**Table: density, formation energy and volume per atom for crystals of space group Immm that contain oxygen**

The table below lists the density, formation energy and volume per atom of 10 crystals of space group Immm that contain oxygen, which I calculated with SevenNet-l3i5+D3(BJ) in SevenNet. Unlike the other values, the mean atomic mass follows from the chemical formula and not from the calculations.

```
crystal	density (g/cm³)	formation energy (eV/atom)	volume per atom (Å³)	mean atomic mass (u)
SiGe2SnO8	5.918	-1.9018	9.822	35.00
Ba3SrO8	5.357	-1.9570	16.212	52.30
TiSn3O8	6.160	-2.0582	11.951	44.33
Hf2GeSnO8	7.947	-2.6284	11.777	56.36
TiSi3O8	4.253	-2.7569	8.463	21.68
CaMg4O5	3.515	-2.8213	10.264	21.73
ZrTi2O6	5.279	-2.9870	9.888	31.44
HfTi3O8	5.651	-3.1680	11.021	37.51
Zr3HfO8	6.177	-3.3955	12.997	48.35
ZrHf2O6	9.215	-3.4868	10.896	60.47
```

In this set, the density and the formation energy appear to vary independently of each other. The 3 crystals that contain zirconium have a mean formation energy of -3.2898 eV/atom, the others one of -2.4702 eV/atom. With 6.160 g/cm³ and 6.177 g/cm³, TiSn3O8 and Zr3HfO8 are almost equal in density. Their formation energy, however, is -2.0582 eV/atom and -3.3955 eV/atom.